Point defects in crystals that contain nitrogen: calculated maximum atomic spin moment and gap between filled and empty levels

Calculations with r2SCAN+D3(BJ) in VASP supply the maximum atomic spin moment and gap between filled and empty levels of 11 point defects in crystals that contain nitrogen, and the table collects the results. Before these calculations, the crystal structures had been relaxed with a different method, namely r2SCAN.

| crystal | crystal structure | defect | max. spin moment of an atom (μB) | gap between filled and empty levels (eV) |
|---|---|---|---|---|
| Si3N4 | I-43d | N vacancy, cell of 27 atoms | 0.10 | 0.000 |
| SiGe3Sn2N8 | R3m | Ge vacancy, cell of 27 atoms | 0.56 | 0.000 |
| Li4HN | I4_1/a | O-doped, cell of 24 atoms | 0.02 | 0.000 |
| BN | zinc blende | Hg-doped, cell of 54 atoms | 0.16 | 0.000 |
| Si5GeN8 | R-3m | C-doped, cell of 28 atoms | 0.34 | 0.000 |
| Sn3N4 | Fd-3m | In-doped, cell of 28 atoms | 0.11 | 0.000 |
| Al3P2N | P3m1 | Ge-doped, cell of 24 atoms | 0.25 | 0.313 |
| Al5GaN6 | P31m | N vacancy (site 1 of 3), cell of 35 atoms | 0.20 | 0.315 |
| Si3Ge2SnN8 | C2 | Ge vacancy, cell of 27 atoms | 0.57 | 0.605 |
| Ge2SiN4 | I-42d | Si vacancy, cell of 27 atoms | 0.56 | 0.776 |
| LiH2N | I-4 | H vacancy (site 2 of 2), cell of 31 atoms | 0.60 | 1.616 |

Of all the crystals in the table, the H vacancy in LiH2N has the largest maximum atomic spin moment, at 0.60 μB, whereas O-doped Li4HN has the smallest maximum atomic spin moment, at 0.02 μB. A general trend links the two properties, in that a larger maximum atomic spin moment usually comes with a larger gap between filled and empty levels. Compare the Ge vacancy in SiGe3Sn2N8 with the N vacancy in Al5GaN6: the Ge vacancy in SiGe3Sn2N8 has the larger maximum atomic spin moment, 0.56 μB against 0.20 μB, while its gap between filled and empty levels of 0.000 eV is smaller than the 0.315 eV of the N vacancy in Al5GaN6. A mean maximum atomic spin moment of 0.51 μB is found for the 4 crystals that contain germanium, against 0.21 μB for all the rest.